# A table of point defects in crystals that contain tungsten with their distance to the site's neighbours and maximum gap near the Fermi level

The table lists 9 point defects in crystals that contain tungsten with their distance to the site's neighbours and maximum gap near the Fermi level, calculated with LDA in SIESTA.

| crystal | crystal structure | defect | mean distance to neighbours (Å) | max. gap near the Fermi level (eV) |
|---|---|---|---|---|
| W2Te3Se | P3m1 | Sb-doped, cell of 24 atoms | 2.7589 | 0.41 |
| W2TeSe2S | P3m1 | As-doped, cell of 24 atoms | 2.5608 | 0.43 |
| W2SeS3 | Pmm2 | 12.5% Sb | 2.5543 | 0.36 |
| W3MoTe4Se4 | Pmm2 | As-doped, cell of 24 atoms | 2.5223 | 0.39 |
| W4Se5S3 | Pm | 25% Ta | 2.4918 | 0.38 |
| WMoSe2S2 | P-6m2 | Nb-doped, cell of 24 atoms | 2.4369 | 0.57 |
| WS2 | P6_3/mmc | Mo-doped, +2.4% biaxial strain in the (0001) plane, cell of 24 atoms | 2.4179 | 0.50 |
| W4Te3Se5 | Cm | 10% P | 2.3796 | 0.46 |
| MgWO4 | P2/c | S-doped, cell of 24 atoms | 2.1505 | 2.07 |

Among these crystals, S-doped MgWO4 has the smallest distance to the site's neighbours, 2.1505 Å, while that of Sb-doped W2Te3Se is largest, 2.7589 Å. A larger maximum gap near the Fermi level tends to go with a smaller distance to the site's neighbours in this table. For As-doped W2TeSe2S and W4Se5S3 with 25% Ta, the maximum gap near the Fermi level is 0.43 eV and 0.38 eV, and the distance to the site's neighbours is 2.5608 Å and 2.4918 Å. Here the crystal with the larger maximum gap near the Fermi level has the larger distance to the site's neighbours, against the tendency.